# Defect formation energy and maximum gap near the Fermi level of silicon interstitials

The table below lists the defect formation energy and maximum gap near the Fermi level of 9 silicon interstitials, calculated with PBEsol in Quantum ESPRESSO.

```json
[
  {"crystal": "HfSiC2", "crystal structure": "R3m", "defect": "Si interstitial, cell of 29 atoms", "defect formation energy (eV)": 0.950, "max. gap near the Fermi level (eV)": 1.011},
  {"crystal": "Si4Ge", "crystal structure": "C2", "defect": "Si interstitial, cell of 31 atoms", "defect formation energy (eV)": 3.368, "max. gap near the Fermi level (eV)": 0.434},
  {"crystal": "Si", "crystal structure": "diamond", "defect": "Si interstitial, cell of 33 atoms", "defect formation energy (eV)": 3.328, "max. gap near the Fermi level (eV)": 0.428},
  {"crystal": "SiPb6O8", "crystal structure": "P6_3mc", "defect": "Si interstitial, cell of 31 atoms", "defect formation energy (eV)": -0.113, "max. gap near the Fermi level (eV)": 0.694},
  {"crystal": "Si2GeO6", "crystal structure": "C2", "defect": "Si interstitial, cell of 37 atoms", "defect formation energy (eV)": 1.897, "max. gap near the Fermi level (eV)": 2.274},
  {"crystal": "Si2GeN4", "crystal structure": "P2_1/m", "defect": "Si interstitial, cell of 29 atoms", "defect formation energy (eV)": 3.398, "max. gap near the Fermi level (eV)": 1.274},
  {"crystal": "Li2Si2O5", "crystal structure": "Ccc2", "defect": "Si interstitial, cell of 37 atoms", "defect formation energy (eV)": 4.696, "max. gap near the Fermi level (eV)": 2.337},
  {"crystal": "Si3GeO8", "crystal structure": "C2", "defect": "Si interstitial, cell of 25 atoms", "defect formation energy (eV)": 1.734, "max. gap near the Fermi level (eV)": 2.502},
  {"crystal": "SiC", "crystal structure": "P6_3mc", "defect": "Si interstitial, cell of 33 atoms", "defect formation energy (eV)": 9.071, "max. gap near the Fermi level (eV)": 0.321}
]
```

In this table, the maximum gap near the Fermi level and the defect formation energy showed no clear relation to each other. For the 4 crystals that contain oxygen, the mean maximum gap near the Fermi level came to 1.952 eV, compared with 0.694 eV for the others. The largest maximum gap near the Fermi level in the table was found for the Si interstitial in Si3GeO8, at 2.502 eV. The smallest maximum gap near the Fermi level was that of the Si interstitial in SiC, at 0.321 eV.

Defect energies are for neutral defects, with atoms exchanged with the pure elements.